### Computed minimum direct gaps for crystals that contain oxygen

In CP2K, with PBE, the minimum direct gaps were calculated for 18 crystals that contain oxygen, and the table reports the results. The crystal structures had been relaxed with LDA before these calculations. Unlike the other columns, the mean atomic mass comes from the formula rather than from the calculations.

```
crystal	structure	minimum direct gap (eV)	mean atomic mass (u)
Ba2HfPbO6	P4/mmm	2.2	75.63
BaSrHf2O6	Amm2	4.1	67.79
BaSrHf2O6	Fm-3m	3.9	67.79
SrHf2SnO6	Amm2	3.5	65.93
BaSrZrPbO6	Pmmm	2.2	61.94
Sr3W2O9	R-3c	3.4	55.32
BaSrZrSnO6	Pmmm	3.9	53.09
GaIn3O6	R3	1.7	51.02
Zr3HfO8	P-4m2	4.2	48.35
Sr2MgWO6	I4/m	3.2	47.94
HfSiO4	I4_1md	3.4	45.10
Li2TaSbO6	R3	3.6	41.26
YCoO3	R-3c	0.4	39.17
AlInO3	R3c	2.7	37.96
Sc2AlInO6	R3	4.2	32.77
Zn2SiO4	I-42m	3.4	31.83
CaCo2O4	spinel	1.2	31.71
TiO2	I4_1/amd	2.5	26.62
```

No clear link between the mean atomic mass and the minimum direct gap appears among these crystals. Nearly equal in mean atomic mass, at 31.83 u and 31.71 u, Zn2SiO4 and CaCo2O4 still differ clearly in minimum direct gap, at 3.4 eV and 1.2 eV.